Each of the 20 crystals of space group P4/mmm below appears with its Young's modulus, volume per atom and bulk modulus. The values come from calculations with PBEsol in VASP.

```
crystal,Young's modulus (GPa),volume per atom (Å³),bulk modulus (GPa)
TiTa2Ru3,244,15.01,260.01
TlCd,15,25.16,39.94
Ti3Al2W,171,15.80,139.36
NaLaSn2O6,204,13.21,159.32
CaZnO2,200,11.74,138.44
NbRu,171,15.45,257.09
Al2Pt,125,17.39,134.17
VPd,278,13.61,222.10
Al4CoPtRu2,281,12.97,208.71
CdPd,124,16.58,138.18
PdIr,347,14.23,294.57
Cu5Ag,133,12.28,154.32
Sc2GaInN4,316,11.26,199.63
Mg5ZnSe6,109,19.92,67.45
MnHg,62,17.20,88.71
CdPdO2,88,12.23,150.12
KAg,17,31.71,13.87
CaMgO2,227,11.76,131.06
Ba2HfNbO6,256,13.98,179.21
Ti2FeRe,264,13.67,224.39
```

On the whole, the Young's modulus grows with the bulk modulus: where the bulk modulus is higher, the Young's modulus is mostly higher too. TiTa2Ru3 and Sc2GaInN4 run against this trend: TiTa2Ru3 has the higher bulk modulus (260.01 GPa against 199.63 GPa), yet its Young's modulus is lower, 244 GPa against 316 GPa. Of the crystals in the table, 3 contain ruthenium. Their mean bulk modulus is 241.94 GPa, against 145.58 GPa for the remainder.